Below are 11 crystals that contain tin. For each one, CP2K calculations at the LDA level give the formation energy, shear modulus, maximum zone-centre phonon frequency without LO shift and mean nearest-neighbour distance shown.

```
crystal    structure  formation energy (eV/atom)  shear modulus (GPa)  max. phonon at Γ, no LO shift (cm⁻¹)  mean nearest-neighbour distance (Å)
Sn3P4         P6_3/m                        0.29                14.69                                 379.2                                2.490
Sn3Se4S2          Cm                       -0.37                22.15                                 298.3                                2.628
SnSeS           P3m1                       -0.40                23.20                                 309.9                                2.617
TiSnS4          Imma                       -0.93                27.12                                 367.9                                2.433
SnPb3S4        Pm-3m                       -0.57                36.48                                 137.8                                2.888
Si3Sn5         P-43m                        0.13                38.26                                 341.6                                2.600
Ni3Sn2Bi2         Cm                       -0.01                42.39                                 222.8                                2.592
Si3GeSn2        Imm2                        0.11                44.28                                 443.8                                2.448
Si5Sn          I-4m2                        0.09                55.67                                 486.5                                2.382
Si7Sn          P-43m                        0.07                57.84                                 491.2                                2.373
SnC         wurtzite                        0.83               107.65                                 661.6                                2.143
```

The shear modulus ranges from 14.69 GPa for Sn3P4 up to 107.65 GPa for SnC. As the mean nearest-neighbour distance rises, the shear modulus tends to fall. Compare SnPb3S4 and Sn3P4: the mean nearest-neighbour distance is 2.888 Å for SnPb3S4 and 2.490 Å for Sn3P4, while the shear modulus is 36.48 GPa and 14.69 GPa. So SnPb3S4 has the larger mean nearest-neighbour distance but a higher shear modulus. The 4 crystals that contain sulfur have a mean shear modulus of 27.24 GPa. The others average 51.54 GPa.